Set out below are the minimum direct gap, electron affinity and ionisation energy of 10 films that contain nitrogen. Every value was calculated with CP2K 2026.2, using LDA. The geometries used here are those obtained from an earlier relaxation with PBE.

```
crystal            crystal structure   film  minimum direct gap (eV)  electron affinity (eV)  ionisation energy (eV)
Ge3N4(0001)                   P6_3/m  7.8 Å                    0.561                    5.62                    6.18
AlGaIn3As3N2(010)                 Cm  7.8 Å                    0.674                    4.49                    5.15
Sc2AlN3(110)                  I4/mmm  4.4 Å                    0.992                    2.94                    3.93
Zn3Si2GeN6(10-10)               P31m  4.7 Å                    1.059                    5.01                    6.04
CdGeN2(11-20)                    R3m  5.0 Å                    0.587                    5.26                    5.54
YAlN2(11-20)                     R3m  5.1 Å                    1.017                    2.92                    3.82
AlN(11-20)                  P6_3/mmc  8.3 Å                    2.087                    2.89                    4.98
GaAlN2(11-20)                   P3m1  7.9 Å                    2.022                    3.97                    5.99
GeSnN2(010)                     Ima2  3.9 Å                    1.115                    4.25                    5.24
GaN(10-10)                  wurtzite  5.6 Å                    1.965                    4.30                    6.08
```

The electron affinity and the minimum direct gap broadly move in opposite directions: where the one is larger, the other is usually smaller. The tendency does not hold for GaN(10-10) and Sc2AlN3(110). Although the electron affinity of GaN(10-10) is larger (4.30 eV as against 2.94 eV), its minimum direct gap of 1.965 eV is larger than the 0.992 eV of Sc2AlN3(110).